# Point defects in crystals that contain manganese: maximum shift of a host atom, defect formation energy and outward shift of the neighbours

The table below gives maximum shift of a host atom, defect formation energy and outward shift of the neighbours for 14 point defects in crystals that contain manganese, calculated with PBE using Quantum ESPRESSO.

<table>
<tr><th>crystal</th><th>crystal structure</th><th>defect</th><th>max. shift of a host atom (Å)</th><th>defect formation energy (eV)</th><th>mean outward shift of neighbours (Å)</th></tr>
<tr><td>MnAuSn</td><td>half-Heusler</td><td>Sn vacancy, cell of 23 atoms</td><td>0.02</td><td>2.2</td><td>-0.024</td></tr>
<tr><td>MnCoNiSn</td><td>F-43m</td><td>Ni-on-Mn antisite, cell of 32 atoms</td><td>0.03</td><td>0.3</td><td>0.003</td></tr>
<tr><td>MnPt</td><td>P4/mmm</td><td>Pt-on-Mn antisite, cell of 32 atoms</td><td>0.04</td><td>-0.4</td><td>0.020</td></tr>
<tr><td>Mn3Zn2O8</td><td>P6_3mc</td><td>O vacancy (next to 3 Mn), cell of 25 atoms</td><td>0.04</td><td>3.3</td><td>0.002</td></tr>
<tr><td>Nb2MnCoSb2</td><td>R3m</td><td>Nb vacancy (10-fold site), cell of 23 atoms</td><td>0.08</td><td>2.5</td><td>-0.001</td></tr>
<tr><td>Mg2Mn2N</td><td>P4/mmm</td><td>Mn vacancy (10-fold site), cell of 29 atoms</td><td>0.08</td><td>1.5</td><td>0.046</td></tr>
<tr><td>Mn2FeIr</td><td>Heusler</td><td>Ir vacancy, cell of 31 atoms</td><td>0.15</td><td>2.3</td><td>-0.149</td></tr>
<tr><td>CaMnSi</td><td>P4/nmm</td><td>Si-on-Mn antisite, cell of 24 atoms</td><td>0.18</td><td>0.4</td><td>0.155</td></tr>
<tr><td>Mn2In2O7</td><td>Fd-3m</td><td>O vacancy (2-fold site), cell of 43 atoms</td><td>0.23</td><td>2.6</td><td>0.004</td></tr>
<tr><td>Li2MgMn3O8</td><td>R-3m</td><td>Mn vacancy, cell of 27 atoms</td><td>0.28</td><td>8.8</td><td>0.185</td></tr>
<tr><td>K3Mn2Cl7</td><td>I4/mmm</td><td>Cl vacancy (site 3 of 3), cell of 23 atoms</td><td>0.29</td><td>3.2</td><td>0.287</td></tr>
<tr><td>MnSiO4</td><td>Cmmm</td><td>O vacancy (next to 1 Mn and 2 Si), cell of 35 atoms</td><td>0.36</td><td>3.1</td><td>0.186</td></tr>
<tr><td>SrMn2As2</td><td>P-3m1</td><td>As vacancy, −1.6% biaxial strain in the (0001) plane, cell of 29 atoms</td><td>0.37</td><td>3.4</td><td>-0.132</td></tr>
<tr><td>V2Mn2O7</td><td>C2/m</td><td>O vacancy (3-fold site), cell of 32 atoms</td><td>0.45</td><td>4.3</td><td>0.252</td></tr>
</table>

Of the crystals listed, the O vacancy in V2Mn2O7 has the largest maximum shift of a host atom (0.45 Å) and the Sn vacancy in MnAuSn the smallest (0.02 Å). Across the table, a higher defect formation energy tends to go with a larger maximum shift of a host atom. The O vacancy in Mn3Zn2O8 and the Si-on-Mn antisite in CaMnSi go against this tendency. The O vacancy in Mn3Zn2O8 has the higher defect formation energy of the two (3.3 eV against 0.4 eV), yet its maximum shift of a host atom (0.04 Å) is smaller than that of the Si-on-Mn antisite in CaMnSi (0.18 Å). Likewise, the defect formation energy of the Sn vacancy in MnAuSn (2.2 eV) is higher than the defect formation energy of the Pt-on-Mn antisite in MnPt (-0.4 eV), whereas the maximum shift of a host atom of the Sn vacancy in MnAuSn (0.02 Å) is smaller than that of the Pt-on-Mn antisite in MnPt (0.04 Å). The 5 crystals that contain oxygen have a mean maximum shift of a host atom of 0.27 Å. The others have a mean of 0.14 Å. Defect energies in this set are for neutral defects, with atoms exchanged with the pure elements.